Band gap and minimum optical phonon frequency of crystals of space group Fm-3m

Calculated data: band gap and minimum optical phonon frequency of 6 crystals of space group Fm-3m. Method: r2SCAN. Program: VASP 6.6.1.

| crystal | band gap (eV) | min. optical phonon at Γ (cm⁻¹) |
|---|---|---|
| ThB12 | 0.00 | 249.78 |
| V3Mo | 0.00 | 230.51 |
| Fe3Sn | 0.00 | 174.53 |
| Cs2PdF6 | 2.71 | 64.86 |
| Cs2RbYF6 | 7.22 | -72.00 |
| Cs2RbBiF6 | 5.26 | -79.69 |

Mean band gap: 5.06 eV for the 3 crystals that contain fluorine, 0.00 eV for the rest. There is a tendency here. Crystals with a larger band gap usually have a lower minimum optical phonon frequency. Cs2RbYF6 goes against this: its band gap is larger than that of Cs2RbBiF6 (7.22 eV against 5.26 eV), yet its minimum optical phonon frequency is higher (-72.00 cm⁻¹ against -79.69 cm⁻¹). Negative frequencies in the table are imaginary frequencies. Where one appears, the structure is not stable in this form.